Films with (110) faces: mean nearest-neighbour distance and work function

For 8 films with (110) faces we calculated the mean nearest-neighbour distance and work function with r2SCAN+rVV10, using the unnamed plane-wave code. The results are collected in the table below.

```
crystal          crystal structure    film  mean nearest-neighbour distance (Å)  work function (eV)
Nb8In(110)                  I4/mmm  13.9 Å                                 2.80                 4.6
NiCu2(110)                fluorite   9.4 Å                                 2.32                 4.9
Ta2Ni3(110)                 P4/nmm   4.4 Å                                 2.41                 4.7
ScAl2GaP4(110)              P4/mmm  10.3 Å                                 2.48                 4.8
BeNi(110)                CsCl type   7.3 Å                                 2.21                 5.2
NiSi(110)                     Pnma   5.6 Å                                 2.17                 4.7
HfTiSi2Ge2(110)               F222   4.3 Å                                 2.57                 4.2
MgSc(110)                CsCl type  15.1 Å                                 3.08                 3.9
```

- At 5.2 eV, the work function of BeNi(110) is the largest in the set. The smallest value, 3.9 eV, belongs to MgSc(110).
- Broadly speaking, the work function and the mean nearest-neighbour distance move in opposite directions: where the former is larger, the latter is usually smaller.
- NiCu2(110) and NiSi(110) depart from this pattern: with 4.9 eV against 4.7 eV, NiCu2(110) has the larger work function, yet its mean nearest-neighbour distance of 2.32 Å is larger than the 2.17 Å found for NiSi(110).
- Crystals that contain nickel, of which there are 4, show a mean work function of 4.9 eV, against 4.4 eV for the rest of the table.